**Calculated effective hole mass and effective electron mass of crystals that contain oxygen**

The values in the table below are the effective hole mass and effective electron mass of 16 crystals that contain oxygen, calculated with PBE using GPAW. The crystal structures themselves had been relaxed beforehand with PBEsol. I included the mean atomic mass, though it comes from the formula alone and not from the calculations.

```
crystal       structure  hole mass (mₑ)  electron mass (mₑ)  mean atomic mass (u)
Li4Cd2SiGeO8         Pm           2.031                 0.4                  30.1
SiGeC2O8             P1           4.517                 1.6                  21.1
KNaTeO3              P3           1.868                 1.4                  39.6
Ge3CO8               C2           3.007                 0.5                  29.8
LaYH6O6             P-6           1.026                 0.6                  23.6
AlGaO3             C2/m           4.022                 0.3                  28.9
Zn3CdO4              Pm           0.267                 0.1                  46.6
Al3Cu2AgO6         C2/m           1.432                 0.6                  34.3
AlGa2InO6            Cm           3.222                 0.3                  37.7
ZrHfSi2O8         I-4m2           2.421                 2.0                  37.8
ZrSiO4         I4_1/amd           2.416                 2.8                  30.6
YScAl2O6            R32           0.942                 3.2                  28.4
GeO2               Pbcn           0.819                 0.2                  34.9
LiAl4Ag3O8           C2           4.209                 0.4                  35.4
TiSi3O8            Immm           1.475                 1.5                  21.7
ZrHfTiGeO8          I-4           2.087                 2.4                  43.2
```

Of all the crystals in the table, YScAl2O6 has the largest effective electron mass, at 3.2 mₑ, while Zn3CdO4 has the smallest, at 0.1 mₑ. As far as this table goes, the mean atomic mass shows no clear dependence on the effective electron mass. The mean effective electron mass is 2.4 mₑ for the 3 crystals that contain zirconium and 0.9 mₑ for all the others.